# Band gaps of crystals that contain sodium

This report covers 11 crystals that contain sodium. Their band gaps were obtained from r2SCAN calculations carried out with VASP 6.6.1. The crystal structures were relaxed beforehand with PBE, a different method from the one used for these values. The mean atomic mass in the table is not a result of the calculations but follows directly from the formula.

```
crystal     structure  band gap (eV)  mean atomic mass (u)
Na2LiFeF6       P-3m1           2.61                  22.3
NaCrN2          I-42d           0.00                  25.8
Na4SnS4       P-42_1c           2.56                  37.7
NaLiTaNbO6         R3           3.62                  40.0
NaLuVO4          I4mm           0.00                  44.7
Na3Sb        P6_3/mmc           0.94                  47.7
Na2LiOs2O6        R-3           0.00                  48.1
NaLiTa2O6        Cmmm           2.76                  48.8
Na2Te            Pnma           2.29                  57.9
NaLi4Tl3S4      P-43m           1.19                  66.0
Cs5NaSe3        P-62m           1.55                 102.7
```

Knowing the band gap of a crystal in this table tells you little about its mean atomic mass.

Bear in mind that these calculations say nothing about whether every crystal here can be made, and some are known only on paper.